Results for crystals with the rutile structure that contain oxygen: band gaps

For 6 crystals with the rutile structure that contain oxygen, the band gaps were calculated with AM05 using Elk 10.4.9, and the results are collected in the table below. Before these calculations, all structures had been relaxed with PBEsol. The mean atomic mass is derived from the formula alone and is included for reference.

```
crystal  mean atomic mass (u)  band gap (eV)
IrO2                    74.74            0.0
SiO2                    20.03            5.2
GeO2                    34.88            1.5
TiO2                    26.62            1.8
RuO2                    44.36            0.0
SnO2                    50.24            1.0
```

The band gap and the mean atomic mass broadly move in opposite directions: crystals with a larger band gap mostly show a lower mean atomic mass. Compare SnO2 with RuO2: the former has the larger band gap, at 1.0 eV against 0.0 eV, but its mean atomic mass of 50.24 u is higher than the 44.36 u of RuO2. In the series SiO2 5.2 eV, GeO2 1.5 eV, SnO2 1.0 eV, where only one element changes down a group, the band gap falls at every step.